## A survey of work function and density of states near the Fermi level in films with (10-10) faces

The table below lists the work function and density of states near the Fermi level of 18 films with (10-10) faces, all calculated with r2SCAN in VASP 6.6.1. The crystal structures had been relaxed beforehand with PBE.

| crystal | crystal structure | film | work function (eV) | DOS within 0.2 eV of the Fermi level (states/eV per atom) |
|---|---|---|---|---|
| TiWC2(10-10) | R-3m | 4.4 Å | 4.58 | 0.38 |
| Mg5Au(10-10) | R32 | 4.6 Å | 3.58 | 0.51 |
| TaN(10-10) | P-62m | 6.0 Å | 3.53 | 0.37 |
| NiRu(10-10) | R-3m | 4.5 Å | 4.74 | 1.88 |
| Al6Cu2Ru(10-10) | P-3m1 | 14.1 Å | 4.52 | 0.44 |
| Co(10-10) | P6_3/mmc | 8.6 Å | 4.83 | 0.79 |
| NbCo3(10-10) | P6_3/mmc | 9.0 Å | 4.20 | 1.31 |
| ZrHf2CN2(10-10) | P-3m1 | 5.6 Å | 3.92 | 0.42 |
| CuPt(10-10) | R-3m | 5.5 Å | 5.10 | 0.78 |
| Pt2Ge(10-10) | P-62m | 17.8 Å | 5.11 | 0.26 |
| Ni2Pd(10-10) | CdI2 type | 4.6 Å | 4.71 | 0.96 |
| NiS(10-10) | NiAs type | 11.9 Å | 5.51 | 0.66 |
| HfN(10-10) | NiAs type | 8.2 Å | 3.94 | 0.33 |
| Hf(10-10) | hcp | 11.1 Å | 3.91 | 1.28 |
| YAlNi(10-10) | P-62m | 18.1 Å | 3.00 | 0.77 |
| Zr2AlN(10-10) | P6_3/mmc | 14.1 Å | 3.84 | 0.59 |
| Al5Mo(10-10) | P6_322 | 8.5 Å | 4.16 | 0.48 |
| NiSb(10-10) | NiAs type | 10.3 Å | 4.61 | 0.66 |

- The work function is largest for NiS(10-10) (5.51 eV) and smallest for YAlNi(10-10) (3.00 eV).
- The density of states near the Fermi level does not follow the work function in any recognisable way across this set.
- If we separate out the 4 crystals that contain nitrogen, their mean work function comes to 3.81 eV, while the rest average 4.47 eV.
- With a work function of 4.20 eV for NbCo3(10-10) and 4.16 eV for Al5Mo(10-10), the two crystals are close in this respect, but their density of states near the Fermi level values of 1.31 states/eV per atom and 0.48 states/eV per atom are clearly apart.